Calculated values (WC, SIESTA) of the density of states near the Fermi level and maximum atomic spin moment for 7 point defects in crystals that contain oxygen follow. The crystal structures were relaxed beforehand with r2SCAN.

```json
[
  {"crystal": "SrRuO3", "crystal structure": "Imma", "defect": "F-doped, cell of 30 atoms", "DOS within 0.4 eV of the Fermi level (states/eV per atom)": 0.54, "max. spin moment of an atom (μB)": 1.198},
  {"crystal": "CaRuPb2O6", "crystal structure": "R-3", "defect": "Ca-on-Pb antisite, cell of 30 atoms", "DOS within 0.4 eV of the Fermi level (states/eV per atom)": 0.36, "max. spin moment of an atom (μB)": 1.389},
  {"crystal": "LiNiP2O7", "crystal structure": "C2", "defect": "O vacancy (site 3 of 4), cell of 32 atoms", "DOS within 0.4 eV of the Fermi level (states/eV per atom)": 0.21, "max. spin moment of an atom (μB)": 1.618},
  {"crystal": "RuO2", "crystal structure": "P4_2/mnm", "defect": "Mn-doped, cell of 24 atoms", "DOS within 0.4 eV of the Fermi level (states/eV per atom)": 0.66, "max. spin moment of an atom (μB)": 2.424},
  {"crystal": "TaNb2VO8", "crystal structure": "Cmm2", "defect": "O vacancy (site 4 of 4), cell of 23 atoms", "DOS within 0.4 eV of the Fermi level (states/eV per atom)": 0.48, "max. spin moment of an atom (μB)": 2.502},
  {"crystal": "VO2", "crystal structure": "Pnma", "defect": "Bi-doped, cell of 24 atoms", "DOS within 0.4 eV of the Fermi level (states/eV per atom)": 0.44, "max. spin moment of an atom (μB)": 1.108},
  {"crystal": "TiV3O8", "crystal structure": "Cmmm", "defect": "Cl-doped, cell of 24 atoms", "DOS within 0.4 eV of the Fermi level (states/eV per atom)": 0.37, "max. spin moment of an atom (μB)": 1.204}
]
```

No clear link between maximum atomic spin moment and density of states near the Fermi level appears here. The largest maximum atomic spin moment in the table belongs to the O vacancy in TaNb2VO8 (2.502 μB), the smallest to Bi-doped VO2 (1.108 μB).